# Minimum direct gap, effective electron mass and effective hole mass for a set of crystals that contain sulfur

We ran HSE06+D3(BJ) calculations in the unnamed plane-wave code for 6 crystals that contain sulfur and report their minimum direct gap, effective electron mass and effective hole mass in the following table. We did not relax the structures with the same method: that step was done with r2SCAN+D3(BJ). Keep in mind that the mean atomic mass comes from the formula alone, not from the calculations.

| crystal | structure | minimum direct gap (eV) | electron mass (mₑ) | mean atomic mass (u) | hole mass (mₑ) |
|---|---|---|---|---|---|
| HfTiS4 | P-3m1 | 1.11 | 1.0 | 59.1 | 2.625 |
| H3C4S2NO | P-1 | 1.91 | 1.0 | 13.2 | 0.767 |
| WMo3S8 | Imm2 | 2.01 | 0.6 | 60.7 | 0.668 |
| Pt2Sn3S10 | C2/m | 2.24 | 0.7 | 71.1 | 1.374 |
| ZrHfS4 | P-3m1 | 2.36 | 0.8 | 66.3 | 0.755 |
| H8C16S3 | P2_12_12_1 | 3.68 | 3.7 | 11.0 | 4.244 |

As a rule, the effective hole mass tends to be larger where the effective electron mass is larger. Compare H3C4S2NO and Pt2Sn3S10: H3C4S2NO has a larger effective electron mass, 1.0 mₑ against 0.7 mₑ, and still its effective hole mass of 0.767 mₑ is smaller than the 1.374 mₑ of Pt2Sn3S10.